# Volume per atom and formation energy across crystals that contain iridium, as calculated

For 13 crystals that contain iridium, the volume per atom and formation energy were calculated with r2SCAN in VASP 6.6.1, and the table gathers the results.

<table>
<tr><th>crystal</th><th>volume per atom (Å³)</th><th>formation energy (eV/atom)</th></tr>
<tr><td>Th2LaCd3Ir3 (Amm2)</td><td>22.70</td><td>-0.6662</td></tr>
<tr><td>HfIrSb (half-Heusler)</td><td>20.77</td><td>-1.0733</td></tr>
<tr><td>Zr2Ir (I4/mcm)</td><td>20.40</td><td>-0.7583</td></tr>
<tr><td>LaIr5 (P6/mmm)</td><td>17.87</td><td>-0.3267</td></tr>
<tr><td>BaIr2B2 (I4/mmm)</td><td>17.81</td><td>-0.6048</td></tr>
<tr><td>AgIr (Cmmm)</td><td>15.77</td><td>0.4021</td></tr>
<tr><td>NbIr2Mo5 (P-4m2)</td><td>15.64</td><td>-0.1726</td></tr>
<tr><td>NiPd2IrSi8 (P2/m)</td><td>14.97</td><td>-0.3037</td></tr>
<tr><td>NbIrSi (Pnma)</td><td>14.82</td><td>-0.9400</td></tr>
<tr><td>Cu2Ir2W3Mo (Pm)</td><td>14.42</td><td>0.0782</td></tr>
<tr><td>CuIr (Cmmm)</td><td>13.42</td><td>0.1860</td></tr>
<tr><td>Al3RhIr2 (P4/mmm)</td><td>13.35</td><td>-1.1022</td></tr>
<tr><td>Ni6IrRuSi6Ge2 (R3)</td><td>11.97</td><td>-0.3883</td></tr>
</table>

Of all the crystals listed, Th2LaCd3Ir3 has the largest volume per atom (22.70 Å³) and Ni6IrRuSi6Ge2 the smallest volume per atom (11.97 Å³). In this table, formation energy and volume per atom show no clear relation. Among the 3 crystals that contain silicon, the mean volume per atom is 13.92 Å³, compared with 17.21 Å³ among the others.